**Data set: effective hole mass and band gap of crystals that contain magnesium**

VASP was used with LAK to calculate the effective hole mass and band gap of the 11 crystals that contain magnesium tabulated below. Before these calculations, all geometries had been optimised using r2SCAN. Mean atomic mass depends only on the formula, so it is listed as given rather than computed.

| crystal | structure | mean atomic mass (u) | hole mass (mₑ) | band gap (eV) |
|---|---|---|---|---|
| Mg7SeS6 | Imm2 | 32 | 0.913 | 4.03 |
| MgHg3S4 | Pm | 94 | 0.288 | 0.85 |
| Mg4Si3GeN8 | P1 | 23 | 1.613 | 4.78 |
| MgCd4HgSeS5 | Cm | 76 | 0.494 | 1.74 |
| MgCd7Se8 | P3m1 | 90 | 0.404 | 1.56 |
| Mg3Zn3SeS5 | P3m1 | 42 | 0.524 | 2.81 |
| CaMgHN | C2 | 20 | 1.232 | 2.85 |
| ScAlMgO4 | R3m | 23 | 2.141 | 5.22 |
| MgTaNbO6 | P-42_1m | 44 | 2.013 | 2.97 |
| Mg3Zn5Se8 | Pm | 64 | 0.463 | 2.77 |
| MgSO4 | Cmcm | 20 | 2.117 | 6.72 |

Sorting the table by effective hole mass shows that the band gap is mostly larger where the effective hole mass is larger, though not in every case. MgCd4HgSeS5 and Mg3Zn5Se8 go against this tendency. The effective hole mass of MgCd4HgSeS5 is larger (0.494 mₑ compared with 0.463 mₑ), but its band gap, at 1.74 eV, is smaller than the 2.77 eV of Mg3Zn5Se8. ScAlMgO4 has the largest effective hole mass of all entries, at 2.141 mₑ. At the other end is MgHg3S4, with 0.288 mₑ. Averaged over the 3 entries that contain oxygen, the effective hole mass is 2.090 mₑ, compared with 0.741 mₑ for the rest.